For this comparison I took 8 point defects in crystals that contain magnesium and calculated their maximum shift of a host atom and outward shift of the neighbours with PET-OMat-S, using UPET.

| crystal | crystal structure | defect | max. shift of a host atom (Å) | mean outward shift of neighbours (Å) |
|---|---|---|---|---|
| MgF2 | P4_2/mnm | F vacancy, −1.6% biaxial strain in the (001) plane, cell of 23 atoms | 0.06 | 0.0 |
| BaMg2 | P6_3/mmc | Mg vacancy (12-fold site), cell of 35 atoms | 0.13 | 0.0 |
| Mg5ZnS6 | C2/m | Mg vacancy (site 1 of 3), cell of 23 atoms | 0.06 | 0.0 |
| La2MgNi2 | P4/mbm | La vacancy, cell of 29 atoms | 0.18 | 0.1 |
| Mg2GeSnO6 | R3 | Sn-on-Ge antisite, cell of 40 atoms | 0.16 | 0.1 |
| Mg3ZnO4 | R-3m | Mg vacancy (site 1 of 2), cell of 31 atoms | 0.16 | 0.1 |
| MgSe | zinc blende | Se-on-Mg antisite, cell of 32 atoms | 0.18 | 0.1 |
| MgZnO2 | P3m1 | Mg vacancy (site 1 of 3), cell of 35 atoms | 0.32 | 0.3 |

The 3 crystals that contain oxygen average 0.21 Å in maximum shift of a host atom. The remaining ones average 0.12 Å. The maximum shift of a host atom and the outward shift of the neighbours largely move in step: the larger the one, the larger the other, as a rule.